Each of the 7 films with (100) faces in the table was calculated with PBE0 in the unnamed plane-wave code, and the columns give the resulting electron affinity, band gap and ionisation energy. Before these calculations, all structures had been relaxed with PBE.

| crystal | crystal structure | film | electron affinity (eV) | band gap (eV) | ionisation energy (eV) |
|---|---|---|---|---|---|
| Y2ScInN4(100) | I4/mmm | 7.2 Å | 2.54 | 1.8 | 4.320 |
| SrCaTi2O6(100) | I-42m | 10.9 Å | 2.75 | 4.9 | 7.600 |
| ScPO4(100) | I-4 | 8.6 Å | 3.34 | 5.0 | 8.294 |
| MgCoO2(100) | Pmn2_1 | 6.6 Å | 2.28 | 3.7 | 6.023 |
| ZrTi3O8(100) | Cmmm | 9.9 Å | 5.10 | 3.7 | 8.828 |
| Sr2TiSnO6(100) | I4/m | 8.5 Å | 2.93 | 4.6 | 7.529 |
| YScInN3(100) | Imm2 | 10.0 Å | 3.14 | 1.5 | 4.596 |

Of all entries, ZrTi3O8(100) has the largest electron affinity, 5.10 eV, and MgCoO2(100) the smallest, 2.28 eV. In this table, ionisation energy and electron affinity tend to rise together. Compare SrCaTi2O6(100) and YScInN3(100): the ionisation energy is 7.600 eV for SrCaTi2O6(100) and 4.596 eV for YScInN3(100), yet the electron affinity of SrCaTi2O6(100), 2.75 eV, is smaller than that of YScInN3(100), 3.14 eV.